For 9 crystals of space group I-4m2, the density, formation energy and elastic constant C13 were calculated with PBEsol using VASP, and the results are collected in the following table.

| crystal | density (g/cm³) | formation energy (eV/atom) | C13 (GPa) |
|---|---|---|---|
| Ga3Sb2As | 5.50 | -0.157 | 40 |
| Ga2In3P5 | 4.58 | -0.259 | 56 |
| AlGa2As2N | 4.97 | -0.192 | 67 |
| AlB2AsP2 | 3.43 | -0.169 | 74 |
| CuAg2Sn | 9.83 | 0.033 | 100 |
| YTaSiGeO8 | 6.03 | -2.770 | 130 |
| LaTaSiGeO8 | 6.20 | -2.658 | 132 |
| ScTaGe2O8 | 6.18 | -2.463 | 143 |
| ScTaSiGeO8 | 5.82 | -2.755 | 149 |

On the whole, the formation energy runs against the elastic constant C13, with crystals of higher elastic constant C13 mostly showing a lower formation energy. The trend does not hold for every pair. For CuAg2Sn the elastic constant C13 is 100 GPa, higher than the 56 GPa of Ga2In3P5, but the formation energy of CuAg2Sn is 0.033 eV/atom, which is higher than the -0.259 eV/atom found for Ga2In3P5. The same kind of departure appears for ScTaGe2O8 and YTaSiGeO8. The elastic constant C13 is higher for ScTaGe2O8 than for YTaSiGeO8 (143 GPa and 130 GPa), and yet the formation energy of ScTaGe2O8 is higher (-2.463 eV/atom, compared with -2.770 eV/atom).